# Crystals of space group R3m: volume per atom, minimum optical phonon frequency and maximum zone-centre phonon frequency without LO shift

We ran r2SCAN calculations in GPAW for 10 crystals of space group R3m, and the table gives their volume per atom, minimum optical phonon frequency and maximum zone-centre phonon frequency without LO shift. The column for mean atomic mass is taken from the formula, not from the calculations.

\begin{tabular}{lrrrr}
\hline
crystal & mean atomic mass (u) & volume per atom (Å³) & min. optical phonon at Γ (cm⁻¹) & max. phonon at Γ, no LO shift (cm⁻¹) \\
\hline
ZnPbTeSe & 119.79 & 33.7 & 24 & 183.33 \\
Si6GeSn & 44.98 & 22.1 & 96 & 482.21 \\
CrCuS2 & 44.92 & 16.4 & 80 & 405.86 \\
Al2SbAs & 62.66 & 26.1 & 65 & 360.93 \\
NbAu3Te3Se & 143.20 & 30.2 & 35 & 270.17 \\
GaAlAs2 & 61.64 & 22.9 & 71 & 363.88 \\
Cu3TeS3Cl & 56.23 & 20.1 & 65 & 354.81 \\
Hg2TeSe & 151.94 & 32.6 & 18 & 158.64 \\
Si2GeSn & 61.88 & 24.3 & 66 & 391.66 \\
Zn2TeSe & 84.33 & 25.4 & 49 & 210.09 \\
\hline
\end{tabular}

In most pairs, the crystal with the larger volume per atom also has the higher mean atomic mass. Compare ZnPbTeSe with NbAu3Te3Se. With 33.7 Å³, ZnPbTeSe has a larger volume per atom than NbAu3Te3Se (30.2 Å³), and still its mean atomic mass of 119.79 u is lower than that of NbAu3Te3Se, which is 143.20 u. ZnPbTeSe tops the table in volume per atom with 33.7 Å³, while CrCuS2 comes last with 16.4 Å³.

Calculations like these leave open whether every crystal can be made, and a few of them exist only on paper.